The table below lists the work function and density of states near the Fermi level of 9 films that contain copper, all calculated with r2SCAN in the unnamed plane-wave code. These runs start from structures that PBE had already relaxed.

| crystal | crystal structure | film | work function (eV) | DOS within 0.2 eV of the Fermi level (states/eV per atom) |
|---|---|---|---|---|
| LiZrNbCu(010) | Pmm2 | 10.9 Å | 3.92 | 0.9 |
| In4CuAg(100) | I422 | 6.9 Å | 4.15 | 0.4 |
| Cu2Au2Sn3Pb(010) | – | 11 Å, Pb at the surface | 4.18 | 0.5 |
| CuAuSn4Bi4(100) | C2 | 13.2 Å | 4.18 | 0.4 |
| AlNiCu(010) | Cm | 6.8 Å | 4.41 | 0.6 |
| CuAuSnBi(11-20) | P3m1 | 8.9 Å | 4.46 | 0.4 |
| AlCu3(110) | Fm-3m | 4.1 Å | 4.71 | 0.4 |
| Ni2Cu5Pt7(11-20) | – | 10 Å, Ni at the surface | 4.78 | 0.7 |
| CuPt(11-20) | R-3m | 8.2 Å | 4.90 | 0.8 |

3 of the crystals contain tin. Their density of states near the Fermi level averages 0.4 states/eV per atom, while the others come to 0.6 states/eV per atom. There is no clear trend linking work function to density of states near the Fermi level among these crystals.